### Calculated minimum direct gap, elastic constant C11 and elastic constant C33 of crystals of space group P4/mmm that contain oxygen

We calculated the minimum direct gap, elastic constant C11 and elastic constant C33 of 11 crystals of space group P4/mmm that contain oxygen with PBEsol, using the unnamed code, and collected the results in this table. The mean atomic mass isn't a calculated result. It follows directly from the formula.

| crystal | minimum direct gap (eV) | mean atomic mass (u) | C11 (GPa) | C33 (GPa) |
|---|---|---|---|---|
| K3Ta2NbO9 | 2.220 | 47.74 | 442 | 441.4 |
| SrHf2PbO6 | 3.212 | 74.78 | 353 | 355.2 |
| Hf2SnPbO6 | 1.980 | 77.89 | 348 | 347.9 |
| SrTi2GeO6 | 2.149 | 35.20 | 335 | 347.9 |
| ZrAl2PbO6 | 2.649 | 44.84 | 364 | 347.1 |
| Ti2GeSnO6 | 1.384 | 38.31 | 326 | 329.9 |
| Ba2NbAlO6 | 0.795 | 49.05 | 324 | 246.7 |
| Ba2TaAlO6 | 1.333 | 57.86 | 342 | 245.8 |
| Ba2TaInO6 | 1.984 | 66.64 | 312 | 235.1 |
| Ba2TaGaO6 | 1.696 | 62.13 | 331 | 221.3 |
| InSb2BrO4 | 1.657 | 62.78 | 180 | 87.6 |

The elastic constant C33 ranges from 87.6 GPa for InSb2BrO4 up to 441.4 GPa for K3Ta2NbO9. In most cases, the crystals with a higher elastic constant C33 also show a higher elastic constant C11.

Not every pair fits. The elastic constant C33 of Ti2GeSnO6 is higher than that of Ba2TaAlO6 (329.9 GPa against 245.8 GPa), and still the elastic constant C11 of Ti2GeSnO6 is lower (326 GPa against 342 GPa). The same happens with Ba2NbAlO6 and Ba2TaGaO6: Ba2NbAlO6 has the higher elastic constant C33, 246.7 GPa versus 221.3 GPa, while its elastic constant C11 is lower, 324 GPa versus 331 GPa. Going down a group, as in Ba2TaAlO6 245.8 GPa, Ba2TaGaO6 221.3 GPa, Ba2TaInO6 235.1 GPa, the elastic constant C33 doesn't change in one direction throughout. The 4 crystals that contain barium have a mean elastic constant C33 of 237.2 GPa, the others one of 322.4 GPa. Keep in mind that these results say nothing about whether each crystal can be made. Some are known only from calculations.